The table below gives the surface energy, mean nearest-neighbour distance, work function and maximum atomic spin moment of 7 films with (010) faces that contain cobalt, calculated with PBE in Quantum ESPRESSO 7.5.

```
crystal       crystal structure    film  surface energy (J/m²)  mean nearest-neighbour distance (Å)  work function (eV)  max. spin moment of an atom (μB)
FeCoB2(010)              Pmc2_1  11.8 Å                  2.968                               1.9282               4.596                             2.262
FeCoB(010)                 Ima2  10.1 Å                  3.107                               2.0448               3.827                             2.563
MnFeCo2(010)               Immm   4.1 Å                  2.097                               2.3893               4.776                             3.426
FeCo(010)                  Cmmm   4.0 Å                  2.199                               2.3918               4.817                             2.874
CoNiCu(010)                Imm2   7.2 Å                  2.051                               2.4449               4.744                             1.925
CoNiPt(010)                Imm2   3.6 Å                  2.149                               2.4566               4.914                             2.063
CoCu3Ag(010)               Imm2   5.5 Å                  1.427                               2.5461               4.466                             1.935
```

The highest surface energy belongs to FeCoB(010) (3.107 J/m²), and the lowest surface energy to CoCu3Ag(010) (1.427 J/m²). Crystals with a larger mean nearest-neighbour distance tend, on the whole, to have a lower surface energy. This does not hold for FeCoB(010) and FeCoB2(010). The mean nearest-neighbour distance of FeCoB(010) is larger, at 2.0448 Å against 1.9282 Å, but its surface energy is higher, at 3.107 J/m² against 2.968 J/m². Taking separately the 4 crystals that contain iron, I find a mean surface energy of 2.593 J/m², compared with 1.876 J/m² for the other crystals.